# Computed values of ionisation energy, electron affinity and band gap for films that contain arsenic

For 8 films that contain arsenic, the ionisation energy, electron affinity and band gap were calculated with HSEsol using VASP. The results are collected in the following table. Structural relaxation was carried out separately, with r2SCAN, before the present calculations.

| crystal | crystal structure | film | ionisation energy (eV) | electron affinity (eV) | band gap (eV) |
|---|---|---|---|---|---|
| KSnAs(10-10) | P6_3mc | 7.1 Å | 3.4 | 2.629 | 0.74 |
| KHgAs(11-20) | P6_3/mmc | 9.0 Å | 4.3 | 2.928 | 1.41 |
| NaBeAs(11-20) | P6_3/mmc | 9.6 Å | 5.0 | 2.916 | 2.13 |
| AlIn2As3(100) | I-4m2 | 10.5 Å | 5.4 | 4.062 | 1.35 |
| MgSiAs2(110) | I-42d | 10.5 Å | 5.7 | 4.088 | 1.60 |
| InAs(11-20) | wurtzite | 4.3 Å | 5.8 | 3.365 | 2.43 |
| AlAs(110) | zinc blende | 18.1 Å | 5.8 | 4.246 | 1.59 |
| Ga2AsP(11-20) | R3m | 3.9 Å | 5.9 | 3.479 | 2.42 |

Of the crystals in the table, InAs(11-20) has the largest band gap (2.43 eV) and KSnAs(10-10) the smallest (0.74 eV). In most cases, a crystal with a higher ionisation energy also has a larger band gap. Comparing AlAs(110) with NaBeAs(11-20) gives a counterexample. The ionisation energy is higher for AlAs(110) (5.8 eV against 5.0 eV), while the band gap is smaller (1.59 eV against 2.13 eV). For MgSiAs2(110) and InAs(11-20) the ionisation energy is 5.7 eV and 5.8 eV, nearly equal, whereas the band gap is clearly different, 1.60 eV and 2.43 eV.